Computed maximum atomic spin moment and maximum gap near the Fermi level for point defects in crystals that contain zinc

The table lists the maximum atomic spin moment and maximum gap near the Fermi level of 16 point defects in crystals that contain zinc, which we calculate with PBE in GPAW.

```
crystal,crystal structure,defect,max. spin moment of an atom (μB),max. gap near the Fermi level (eV)
ZnWO4,P2/c,"Ta-doped, cell of 24 atoms",0.08,2.9
Zn2CdO3,P3m1,"Cd vacancy, cell of 23 atoms",0.26,0.4
KZnP,P6_3/mmc,"Zn vacancy, −1% biaxial strain in the (0001) plane, cell of 23 atoms",0.00,0.6
Sr2ZnP2,Ibam,"Si-doped, cell of 30 atoms",0.15,0.4
ZnF2,rutile,"12.5% Ag, +1.6% biaxial strain in the (001) plane",0.56,2.2
Zn6TeS5,P3m1,"Sb-doped, cell of 36 atoms",0.26,0.3
MgZn2CdO4,Amm2,25% Ag,0.30,0.4
ZnS,wurtzite,"In-doped, cell of 36 atoms",0.17,1.6
MgZnCdO3,P3m1,"Mn-doped, cell of 24 atoms",4.25,0.7
ZnGeO3,R-3,12.5% Cr,1.94,1.1
ZnSe,wurtzite,"12.5% Fe, +2% biaxial strain in the (0001) plane",3.19,0.5
MgZnCl4,–,"16.7% Cu, sheet",0.53,3.4
Mg3ZnO4,C2/m,12.5% N,0.21,2.3
ZnAl6SnN8,Pm,"O-doped, cell of 32 atoms",0.18,1.0
Mg2ZnCl6,–,"S-doped, sheet, cell of 27 atoms",0.40,3.5
ZnAl2Se4,I-4,"Ge-doped, cell of 35 atoms",0.12,1.2
```

The largest maximum atomic spin moment belongs to Mn-doped MgZnCdO3, with 4.25 μB. At the other end, the maximum atomic spin moment of the Zn vacancy in KZnP is smallest, with 0.00 μB. Across the table, the maximum gap near the Fermi level does not follow the maximum atomic spin moment in any clear way.